# Films that contain gallium compared by surface energy, band gap, ionisation energy and electron affinity

The table lists the surface energy, band gap, ionisation energy and electron affinity of 14 films that contain gallium, which we calculate with LDA in CP2K.

| crystal | crystal structure | film | surface energy (J/m²) | band gap (eV) | ionisation energy (eV) | electron affinity (eV) |
|---|---|---|---|---|---|---|
| AlGaO3(001) | C2/m | 11.1 Å | 1.57 | 1.930 | 7.0 | 5.08 |
| Ga2S3(010) | Cc | 6.3 Å | 0.63 | 1.847 | 6.4 | 4.50 |
| Ga2AsP(11-20) | R3m | 3.9 Å | 0.72 | 1.611 | 5.5 | 3.86 |
| Ga2In3As2P3(010) | Imm2 | 4.0 Å | 0.65 | 1.252 | 5.2 | 3.99 |
| Ga2SbP(11-20) | P3m1 | 8.1 Å | 0.54 | 1.024 | 5.1 | 4.07 |
| AlGa2In2As5(010) | Cm | 8.2 Å | 0.72 | 0.997 | 5.1 | 4.09 |
| AlGaCu2O4(10-10) | P-3m1 | 5.0 Å | 1.04 | 0.993 | 5.3 | 4.31 |
| GaInP2(11-20) | R3m | 7.9 Å | 0.84 | 0.923 | 5.2 | 4.29 |
| GaInSb2(11-20) | P3m1 | 8.9 Å | 0.47 | 0.922 | 4.9 | 3.98 |
| AlGaSbAs(11-20) | R3m | 8.3 Å | 0.72 | 0.810 | 5.0 | 4.20 |
| GaSb(110) | zinc blende | 13.0 Å | 0.65 | 0.413 | 4.6 | 4.19 |
| AlGa2N3(010) | Immm | 6.2 Å | 1.31 | 0.272 | 4.8 | 4.49 |
| GaInSbP(11-20) | P3m1 | 6.3 Å | 0.43 | 0.188 | 5.0 | 4.86 |
| AlGa2As3(010) | Imm2 | 6.0 Å | 0.84 | 0.162 | 5.3 | 5.13 |

The band gap ranges from 0.162 eV for AlGa2As3(010) to 1.930 eV for AlGaO3(001). Crystals with a higher ionisation energy tend to have a larger band gap as well, although the trend is not strict. Compared with GaInSb2(11-20), AlGa2As3(010) has a higher ionisation energy (5.3 eV against 4.9 eV) but a smaller band gap (0.162 eV against 0.922 eV), contrary to the trend.